Formation energy, volume per atom and density of states near the Fermi level in a set of crystals that contain gold

For 6 crystals that contain gold, the formation energy, volume per atom and density of states near the Fermi level were obtained from LDA calculations carried out with VASP, and the results are collected in the following table.

```json
[
  {"crystal": "Ta3Au (Pm-3n)", "formation energy (eV/atom)": -0.08, "volume per atom (Å³)": 17.033, "DOS within 0.2 eV of the Fermi level (states/eV per atom)": 1.36},
  {"crystal": "Zn3CoAu (P3m1)", "formation energy (eV/atom)": -0.04, "volume per atom (Å³)": 14.399, "DOS within 0.2 eV of the Fermi level (states/eV per atom)": 0.61},
  {"crystal": "NbZnAu6 (P4/mmm)", "formation energy (eV/atom)": -0.03, "volume per atom (Å³)": 16.527, "DOS within 0.2 eV of the Fermi level (states/eV per atom)": 0.47},
  {"crystal": "In3Au (Pmm2)", "formation energy (eV/atom)": -0.02, "volume per atom (Å³)": 21.727, "DOS within 0.2 eV of the Fermi level (states/eV per atom)": 0.42},
  {"crystal": "NiAuSn4 (P4/mmm)", "formation energy (eV/atom)": -0.17, "volume per atom (Å³)": 21.748, "DOS within 0.2 eV of the Fermi level (states/eV per atom)": 0.39},
  {"crystal": "In3CoAu (P3m1)", "formation energy (eV/atom)": -0.11, "volume per atom (Å³)": 18.679, "DOS within 0.2 eV of the Fermi level (states/eV per atom)": 0.32}
]
```

As a rule, those crystals whose volume per atom is larger have a density of states near the Fermi level that is lower. Not every crystal fits. Ta3Au has a larger volume per atom than Zn3CoAu (17.033 Å³ against 14.399 Å³), but a higher density of states near the Fermi level (1.36 states/eV per atom against 0.61 states/eV per atom). The volume per atom is largest for NiAuSn4, with 21.748 Å³, and smallest for Zn3CoAu, with 14.399 Å³.

Because LDA generally underestimates volumes slightly, the resulting densities are usually a little too high.